## Results on outward shift of the neighbours and maximum shift of a host atom for point defects in crystals that contain tin

Calculations with LDA in the unnamed plane-wave code have now been completed for 11 point defects in crystals that contain tin, and the table presents the resulting outward shift of the neighbours and maximum shift of a host atom.

```
crystal       crystal structure                                                       defect  mean outward shift of neighbours (Å)  max. shift of a host atom (Å)
Si3SnC4                   P-43m                           Si-on-C antisite, cell of 64 atoms                                   0.3                           0.27
Si3GeSnC3                  P3m1                   Si vacancy (site 1 of 3), cell of 31 atoms                                   0.2                           0.25
Si7Ge8Sn                  F-43m  Sn-on-Ge antisite (next to 3 Si and 1 Sn), cell of 32 atoms                                   0.1                           0.14
SiGe2SnO8                  C2/m                          Sn-on-Ge antisite, cell of 36 atoms                                   0.1                           0.14
Cu3AuSn4                     C2                          Sn-on-Au antisite, cell of 32 atoms                                   0.1                           0.17
HfSi2GeSn2N8                 Pm                    N vacancy (site 5 of 8), cell of 27 atoms                                  −0.1                           0.28
Tl4GeSnF12                P-3m1                   F vacancy (next to 1 Sn), cell of 35 atoms                                  −0.1                           0.37
Si11Sn                       R3                   Si vacancy (site 6 of 7), cell of 47 atoms                                  −0.4                           0.54
SiSn                         Cm                   Sn vacancy (site 3 of 4), cell of 31 atoms                                  −0.5                           0.61
Ge3Sn                      P3m1                   Sn vacancy (site 2 of 2), cell of 31 atoms                                  −0.5                           0.60
Si4GeSn3                  P-43m                                 Ge vacancy, cell of 31 atoms                                  −0.6                           2.30
```

A larger outward shift of the neighbours is, for the most part, accompanied by a smaller maximum shift of a host atom. One departure from the trend concerns the Si-on-C antisite in Si3SnC4 and the Sn-on-Ge antisite in Si7Ge8Sn. With an outward shift of the neighbours of 0.3 Å, the Si-on-C antisite in Si3SnC4 lies above the Sn-on-Ge antisite in Si7Ge8Sn at 0.1 Å, but its maximum shift of a host atom, 0.27 Å, is larger than that of the Sn-on-Ge antisite in Si7Ge8Sn, 0.14 Å. A further exception is found for the Si vacancy in Si3GeSnC3 and the Sn-on-Ge antisite in SiGe2SnO8. The outward shift of the neighbours of the Si vacancy in Si3GeSnC3 is larger (0.2 Å against 0.1 Å), yet its maximum shift of a host atom is larger than that of the Sn-on-Ge antisite in SiGe2SnO8 (0.25 Å against 0.14 Å).